### Calculated refractive index at 589 nm and mean nearest-neighbour distance of crystals of two elements

Calculated values of the refractive index at 589 nm and mean nearest-neighbour distance for 8 crystals of two elements are summarized below. The calculations used HSE06 as implemented in VASP.

| crystal | structure | refractive index at 589 nm | mean nearest-neighbour distance (Å) |
|---|---|---|---|
| FeSi | P2_13 | 4.4 | 2.240 |
| PbTe | NiAs type | 6.0 | 3.279 |
| SiN2 | Pa-3 | 2.2 | 1.598 |
| LiO | P4_2/mnm | 1.5 | 1.699 |
| MgO | rock salt | 1.6 | 2.100 |
| MgAs4 | P2_1/c | 3.8 | 2.474 |
| BeS | P4_2/mnm | 2.2 | 2.081 |
| Ta2O5 | C2/m | 1.8 | 1.870 |

- The mean nearest-neighbour distance and the refractive index at 589 nm broadly rise together: a larger mean nearest-neighbour distance usually goes with a higher refractive index at 589 nm.
- An example that departs from the trend is MgO. Its mean nearest-neighbour distance of 2.100 Å lies above the 1.598 Å of SiN2, yet its refractive index at 589 nm is lower: 1.6 against 2.2.
- Of all entries, PbTe shows the largest mean nearest-neighbour distance and SiN2 the smallest, at 3.279 Å and 1.598 Å respectively.